This table brings together 9 crystals that contain indium and their Poisson's ratio, Young's modulus and formation energy. The numbers come from PBEsol calculations run in VASP 6.6.1.

```json
[
  {"crystal": "Li2InAg (F-43m)", "Poisson's ratio": 0.315, "Young's modulus (GPa)": 56.6, "formation energy (eV/atom)": -0.310},
  {"crystal": "GaInSe2 (Pmn2_1)", "Poisson's ratio": 0.231, "Young's modulus (GPa)": 56.3, "formation energy (eV/atom)": -0.462},
  {"crystal": "PaInRu2 (Heusler)", "Poisson's ratio": 0.430, "Young's modulus (GPa)": 79.9, "formation energy (eV/atom)": -0.331},
  {"crystal": "Y4In3Cu (Im-3m)", "Poisson's ratio": 0.298, "Young's modulus (GPa)": 82.3, "formation energy (eV/atom)": -0.434},
  {"crystal": "AlGa3InP5 (R3m)", "Poisson's ratio": 0.262, "Young's modulus (GPa)": 114.8, "formation energy (eV/atom)": -0.377},
  {"crystal": "In2Au (CdI2 type)", "Poisson's ratio": 0.382, "Young's modulus (GPa)": 37.9, "formation energy (eV/atom)": -0.122},
  {"crystal": "In4SbP2N (Pmm2)", "Poisson's ratio": 0.315, "Young's modulus (GPa)": 73.4, "formation energy (eV/atom)": -0.014},
  {"crystal": "In4Te3S3 (P1)", "Poisson's ratio": 0.255, "Young's modulus (GPa)": 32.1, "formation energy (eV/atom)": -0.371},
  {"crystal": "AlIn3N4 (Pm)", "Poisson's ratio": 0.311, "Young's modulus (GPa)": 169.7, "formation energy (eV/atom)": -0.352}
]
```

On the whole, crystals with a higher Poisson's ratio also have a higher formation energy, though not every pair follows this. PaInRu2 goes against this: its Poisson's ratio is higher than that of In4SbP2N (0.430 against 0.315), yet its formation energy is lower (−0.331 eV/atom against −0.014 eV/atom). Y4In3Cu is a further exception. Its Poisson's ratio is higher than that of In4Te3S3 (0.298 against 0.255), yet its formation energy is lower than that of In4Te3S3 (−0.434 eV/atom against −0.371 eV/atom). Compare In4SbP2N with AlIn3N4: the Poisson's ratio is almost equal, 0.315 against 0.311, while the formation energy is −0.014 eV/atom against −0.352 eV/atom.